Crystals of four elements: calculated refractive index at 589 nm and extinction coefficient at 589 nm

The table below lists the refractive index at 589 nm and extinction coefficient at 589 nm of 9 crystals of four elements, calculated at the LDA level with Elk. Structural relaxation preceded these calculations and was done with r2SCAN. Unlike the other columns, the mean atomic mass was obtained from the formula rather than from the calculations.

```
crystal,structure,refractive index at 589 nm,extinction coefficient at 589 nm,mean atomic mass (u)
ZnBePb2As4,I-42m,3.39,1.96,99
GaInSbAs,Pmm2,3.78,1.56,95
ZnBeSn2As4,I-42m,3.92,1.50,76
CaMg2BiN,P4/mmm,4.25,1.45,62
GaBSbAs,Pmm2,4.50,1.03,69
CaMg2AsN,P4/mmm,3.79,0.97,36
CaMg2SbN,P4/mmm,4.04,0.95,45
CaMg2PN,P4/mmm,3.66,0.75,27
Ba3AsPS8,P3m1,2.74,0.10,60
```

Among the crystals in the table, ZnBePb2As4 has the highest extinction coefficient at 589 nm (1.96), whereas Ba3AsPS8 has the lowest (0.10). A higher extinction coefficient at 589 nm is mostly found in crystals whose mean atomic mass is also higher. Not all pairs follow the trend. For Ba3AsPS8, the mean atomic mass is higher than for CaMg2AsN (60 u against 36 u), while the extinction coefficient at 589 nm of Ba3AsPS8 (0.10) is lower than that of CaMg2AsN (0.97). Calculations of this kind do not show whether all of these crystals can be made, and some of them exist only on paper.